## Density, volume per atom and density of states near the Fermi level across a set of crystals of space group Pmn2_1

Here we look at 12 crystals of space group Pmn2_1. For each one, the density, volume per atom and density of states near the Fermi level were computed with PBEsol, using VASP, and the results are collected in the table.

| crystal | density (g/cm³) | volume per atom (Å³) | DOS within 0.2 eV of the Fermi level (states/eV per atom) |
|---|---|---|---|
| VSO | 4.177 | 13.118 | 0.553 |
| MgCuO2 | 4.320 | 11.517 | 0.666 |
| GaInSbN | 6.916 | 19.227 | 0.271 |
| CuSnSb | 7.578 | 22.206 | 0.398 |
| GePb2C | 8.530 | 24.288 | 0.153 |
| Pd2SiSn | 8.928 | 16.721 | 0.240 |
| TiNiGePb | 9.005 | 17.812 | 0.435 |
| NiCu2Sn | 9.525 | 13.271 | 0.439 |
| AuSnSb | 9.589 | 25.249 | 0.378 |
| CoAuSiGe | 10.199 | 14.515 | 0.374 |
| CuAgPdSn | 10.374 | 15.869 | 0.364 |
| PtRu | 17.313 | 14.202 | 1.193 |

Knowing the volume per atom of a crystal in this table tells you little about its density. The density of a crystal follows from two numbers: the mean atomic mass and the volume per atom. Dividing the first, in u, by the second, in Å³, and multiplying by 1.6605 gives g/cm³.

Scanning the density column, you will find the largest value for PtRu, at 17.313 g/cm³, and the smallest for VSO, at 4.177 g/cm³. A close match in volume per atom does not mean a close match in density. With 13.118 Å³ and 13.271 Å³, VSO and NiCu2Sn are nearly equal in volume per atom, yet their density is 4.177 g/cm³ and 9.525 g/cm³.

Calculations like these do not tell us whether all of these crystals can actually be made. Some of them exist only on paper.